Calculated quantities: minimum direct gaps. Set: 13 crystals that contain sulfur. Method: rev-vdW-DF2. Program: CP2K. Structural relaxation was performed separately, with r2SCAN. The column for mean atomic mass is derived from the composition alone.

| crystal | structure | minimum direct gap (eV) | mean atomic mass (u) |
|---|---|---|---|
| Pb4TeSe2S | C2/m | 0.4 | 143.3 |
| TaTlS3 | Pnma | 0.6 | 96.3 |
| Cd8Se5S3 | R3m | 0.5 | 86.9 |
| Cd5TeSeS3 | Imm2 | 0.4 | 86.5 |
| Cd3HgS4 | P3m1 | 0.5 | 83.3 |
| Zn4TeSeS2 | P3m1 | 0.1 | 66.5 |
| Zn5TeSeS3 | Imm2 | 1.0 | 63.0 |
| TiSn3Se2S6 | C2 | 0.2 | 62.9 |
| SrAgSF | P4/nmm | 1.2 | 61.6 |
| ZnS | R3m | 2.0 | 48.7 |
| ZnS | zinc blende | 2.0 | 48.7 |
| ZnS | wurtzite | 2.0 | 48.7 |
| AlGaS3 | C2/m | 1.5 | 38.6 |

On the whole, minimum direct gap decreases as mean atomic mass increases. Entries with a higher mean atomic mass mostly show a smaller minimum direct gap. The tendency does not hold for TaTlS3 compared with TiSn3Se2S6. Although the mean atomic mass of TaTlS3 is higher (96.3 u against 62.9 u), its minimum direct gap, 0.6 eV, is larger than the 0.2 eV of TiSn3Se2S6.